This table holds calculated mean nearest-neighbour distance and surface energy for 7 films that contain nickel. The method was PET-OMat-S, and the program was UPET.

| crystal | crystal structure | film | mean nearest-neighbour distance (Å) | surface energy (J/m²) |
|---|---|---|---|---|
| LaGa2Ni(100) | Cmmm | 10.7 Å | 2.60 | 1.0 |
| Ni2CuSn(100) | Ama2 | 8.5 Å | 2.55 | 1.2 |
| ZrVNi4(100) | C2/m | 11.7 Å | 2.49 | 2.1 |
| MnFeNiPd(100) | Ama2 | 4.3 Å | 2.44 | 1.6 |
| Ni3Pd(100) | Pmmn | 8.3 Å | 2.51 | 1.7 |
| Fe4Ni(110) | I4/m | 8.8 Å | 2.43 | 2.6 |
| NiPdSi2(100) | P2_1 | 13.4 Å | 2.38 | 0.8 |

In these data, surface energy does not follow mean nearest-neighbour distance in any clear way. Mean nearest-neighbour distance ranges from 2.38 Å for NiPdSi2(100) to 2.60 Å for LaGa2Ni(100).